The table below lists the density of states near the Fermi level, mean nearest-neighbour distance, work function and surface energy of 10 films that contain nitrogen, all calculated with PBEsol in Quantum ESPRESSO.

```
crystal         crystal structure    film  DOS within 0.2 eV of the Fermi level (states/eV per atom)  mean nearest-neighbour distance (Å)  work function (eV)  surface energy (J/m²)
Nb3VN4(11-20)               P-6m2   4.4 Å                                                        0.7                                1.975                 4.0                   2.77
VN(11-20)                 WC type   8.1 Å                                                        0.6                                1.976                 4.2                   3.69
Ti3MoCN(010)                 Imm2   8.4 Å                                                        0.8                                2.024                 3.7                   2.19
TiNbN2(11-20)               P-6m2   5.8 Å                                                        0.6                                2.032                 4.0                   2.89
Ti2CN(100)                   Pmmn   7.5 Å                                                        0.3                                2.036                 3.7                   3.49
WMo2N3(11-20)               P-6m2   5.7 Å                                                        0.4                                2.071                 4.5                   2.19
ZrHf3N4(11-20)               R-3m   6.4 Å                                                        0.4                                2.150                 3.4                   3.03
Zr2HfN3(10-10)              P-3m1  11.1 Å                                                        0.4                                2.164                 3.8                   2.77
Zr2NbCN2(010)                Imm2   6.8 Å                                                        0.3                                2.185                 2.9                   1.58
YSc2N3(110)                I4/mmm   9.3 Å                                                        0.0                                2.205                 3.3                   1.09
```

Crystals with a larger mean nearest-neighbour distance mostly have a lower density of states near the Fermi level, although this is a tendency rather than a strict rule. A counterexample is found in Zr2HfN3(10-10) and Ti2CN(100): 2.164 Å against 2.036 Å in mean nearest-neighbour distance, so Zr2HfN3(10-10) has the larger mean nearest-neighbour distance, but 0.4 states/eV per atom against 0.3 states/eV per atom in density of states near the Fermi level, so its density of states near the Fermi level is higher. The mean nearest-neighbour distance ranges from 1.975 Å for Nb3VN4(11-20) to 2.205 Å for YSc2N3(110).